### Ionisation energy, electron affinity and mean nearest-neighbour distance of films with (10-10) faces

Below, 12 films with (10-10) faces are compared by their ionisation energy, electron affinity and mean nearest-neighbour distance. Every entry is a calculated result, obtained with r2SCAN in GPAW.

| crystal | crystal structure | film | ionisation energy (eV) | electron affinity (eV) | mean nearest-neighbour distance (Å) |
|---|---|---|---|---|---|
| MgTe(10-10) | wurtzite | 4.0 Å | 6.088 | 2.55 | 2.718 |
| CdS(10-10) | NiAs type | 13.2 Å | 5.995 | 5.00 | 2.695 |
| AlAs(10-10) | wurtzite | 10.4 Å | 5.604 | 3.68 | 2.416 |
| GaAs(10-10) | wurtzite | 6.9 Å | 5.246 | 3.77 | 2.408 |
| ZnSe(10-10) | wurtzite | 7.0 Å | 5.931 | 3.54 | 2.370 |
| MgS(10-10) | wurtzite | 7.0 Å | 6.665 | 2.74 | 2.364 |
| AlP(10-10) | wurtzite | 13.4 Å | 5.910 | 3.82 | 2.332 |
| BeS(10-10) | wurtzite | 17.7 Å | 6.633 | 2.64 | 2.077 |
| InN(10-10) | wurtzite | 6.1 Å | 5.257 | 4.49 | 2.067 |
| ZnO(10-10) | wurtzite | 8.5 Å | 5.862 | 4.46 | 1.898 |
| HfGeO4(10-10) | P6_3mc | 5.2 Å | 5.896 | 4.37 | 1.774 |
| SiO2(10-10) | R32 | 4.6 Å | 7.418 | 2.97 | 1.609 |

The mean nearest-neighbour distance does not follow the electron affinity in any evident way.